The elastic constant C44, elastic constant C33 and mean nearest-neighbour distance of crystals that contain silicon

Here I collect 13 crystals that contain silicon and give their elastic constant C44, elastic constant C33 and mean nearest-neighbour distance, each calculated with PBEsol using the unnamed plane-wave code.

```
crystal    structure  C44 (GPa)  C33 (GPa)  mean nearest-neighbour distance (Å)
WSiC2            R3m         80        462                               1.9260
TaWSi2C4        P3m1         53        457                               1.9412
TaSiC2           R3m         50        400                               1.9553
Ta3SiC2     P6_3/mmc        196        352                               2.2668
Si5Sn           P3m1         44        166                               2.3834
WMoSiGe         P3m1        197        391                               2.5072
HfIrSi         P-62m        113        360                               2.5489
ZrSiS         P4/nmm         89        245                               2.5890
W2Si3Ge         P4mm        197        503                               2.5960
TiTaSi2        P-6m2        124        352                               2.6472
ZrTiSi         P-62m        109        201                               2.6483
SiSn4           R-3m         23         91                               2.6895
Ba6SiGeO2     P4/mmm         25         85                               2.8663
```

Of all the crystals here, Ba6SiGeO2 has the largest mean nearest-neighbour distance (2.8663 Å), while WSiC2 has the smallest (1.9260 Å). A higher elastic constant C33 usually goes with a smaller mean nearest-neighbour distance here. The tendency does not hold for W2Si3Ge and Ta3SiC2. The elastic constant C33 of W2Si3Ge is 503 GPa and that of Ta3SiC2 is 352 GPa, but the mean nearest-neighbour distance of W2Si3Ge, 2.5960 Å, is larger than the 2.2668 Å of Ta3SiC2.